Band gap and density of crystals of space group R3m

The following table gives the band gap and density of 10 crystals of space group R3m, as calculated with r2SCAN in the unnamed plane-wave code. The mean atomic mass required no calculation of the crystal and was obtained from the formula alone.

| crystal | band gap (eV) | mean atomic mass (u) | density (g/cm³) |
|---|---|---|---|
| PbTe | 1.10 | 167 | 8.0 |
| PbS | 0.71 | 120 | 7.4 |
| GeTe | 0.64 | 100 | 5.9 |
| MoSe2 | 1.25 | 85 | 6.4 |
| CsH | 3.21 | 67 | 4.0 |
| Si3Sn | 0.39 | 51 | 3.6 |
| RbMgSbO3 | 3.59 | 47 | 3.5 |
| TiAl3 | 0.00 | 32 | 3.5 |
| Al | 0.00 | 27 | 2.8 |
| SiC3 | 1.88 | 16 | 3.3 |

The density did not follow the band gap in any recognizable way among these crystals.